## Crystals of space group P3m1, density and mean nearest-neighbour distance

Calculated values of the density and mean nearest-neighbour distance follow for 8 crystals of space group P3m1. The method is LDA, and the program is VASP 6.6.1. The mean atomic mass requires no calculation beyond the formula.

\begin{tabular}{lrrr}
\hline
crystal & density (g/cm³) & mean atomic mass (u) & mean nearest-neighbour distance (Å) \\
\hline
AlGaInSb3 & 5.310 & 96.13 & 2.6625 \\
Cd2TeS & 5.624 & 96.12 & 2.5729 \\
In3SbAsP & 5.546 & 95.35 & 2.6119 \\
Zn2SbBr & 5.088 & 83.11 & 2.5631 \\
ZrHf2Nb3N6 & 10.387 & 67.58 & 2.1995 \\
CuSbPCl & 5.257 & 62.93 & 2.5085 \\
GeSnSeS3 & 4.856 & 61.08 & 2.5126 \\
Mg2TeS & 3.230 & 52.07 & 2.5110 \\
\hline
\end{tabular}

In most cases, a crystal whose mean nearest-neighbour distance is larger also has a higher mean atomic mass. An exception: GeSnSeS3, with a larger mean nearest-neighbour distance than ZrHf2Nb3N6 (2.5126 Å against 2.1995 Å), has a mean atomic mass of 61.08 u, which is lower than the 67.58 u of ZrHf2Nb3N6. In the table, AlGaInSb3 has the largest mean nearest-neighbour distance, at 2.6625 Å, and ZrHf2Nb3N6 has the smallest mean nearest-neighbour distance, at 2.1995 Å.